# Computed electron affinity, minimum direct gap and ionisation energy for films with (11-20) faces

For 7 films with (11-20) faces, the electron affinity, minimum direct gap and ionisation energy given below were calculated with PBE+D4 in CP2K. The crystal structures had been relaxed beforehand with PBEsol.

| crystal | crystal structure | film | electron affinity (eV) | minimum direct gap (eV) | ionisation energy (eV) |
|---|---|---|---|---|---|
| Al3Ga2SbAs4(11-20) | R3m | 6.1 Å | 4.955 | 0.2 | 5.1 |
| InCuO2(11-20) | P6_3/mmc | 5.0 Å | 4.308 | 0.2 | 4.5 |
| In2AsN(11-20) | P3m1 | 7.7 Å | 4.485 | 0.5 | 4.9 |
| BaCa2S3(11-20) | P-3m1 | 6.2 Å | 2.397 | 1.5 | 3.9 |
| GaAs(11-20) | wurtzite | 8.0 Å | 3.597 | 1.6 | 5.0 |
| GaAlN2(11-20) | R3m | 6.3 Å | 3.672 | 2.2 | 5.7 |
| CsRbH2(11-20) | R-3m | 4.3 Å | 0.809 | 2.3 | 3.1 |

Of the crystals listed, 3 contain arsenic. Their minimum direct gap averages 0.8 eV, that of the others 1.6 eV. Crystals with a larger minimum direct gap tend to have a smaller electron affinity. One departure from this trend concerns GaAlN2(11-20) and BaCa2S3(11-20). Although the minimum direct gap of GaAlN2(11-20) is larger (2.2 eV versus 1.5 eV), its electron affinity is larger (3.672 eV versus 2.397 eV).